### The densities of crystals that contain antimony

For 13 crystals that contain antimony, we calculated the densities with PBEsol, using GPAW, and gathered the results in the table. The average atomic mass comes from the chemical formula rather than from the calculations.

```
crystal            structure  density (g/cm³)  mean atomic mass (u)
LaAuBiSb                Pmm2           10.589                 166.7
PdPtBiSb                P3m1           12.296                 158.1
In4BiSb3                Pmm2            6.115                 129.2
ScPtSb          half-Heusler            9.574                 120.6
In3Ag5Sb4               Pmm2            8.397                 114.2
AlGaIn2Sb4             P-42m            5.374                 101.7
GaIn3Sb2As2             P3m1            5.623                 100.9
GaIn2SbAs2              P3m1            5.575                  95.2
SrZn2SbAs               P3m1            5.722                  83.0
PbSbClO2                Cmcm            7.190                  79.3
AlSb                I4_1/amd            5.559                  74.4
Al3In3Sb2As2P2            Cm            4.665                  73.4
Al3In2SbAs4              R3m            4.649                  73.2
```

A higher density mostly comes with a higher mean atomic mass. PbSbClO2 and AlGaIn2Sb4 go against this trend. PbSbClO2 has the higher density (7.190 g/cm³ against 5.374 g/cm³), yet its mean atomic mass is lower, at 79.3 u against 101.7 u. Why is AlGaIn2Sb4 less dense than PbSbClO2 when its atoms are heavier? The larger volume per atom, 31.415 Å³ against 18.310 Å³, explains it. Density is simply mean atomic mass divided by volume per atom, and here the volume wins.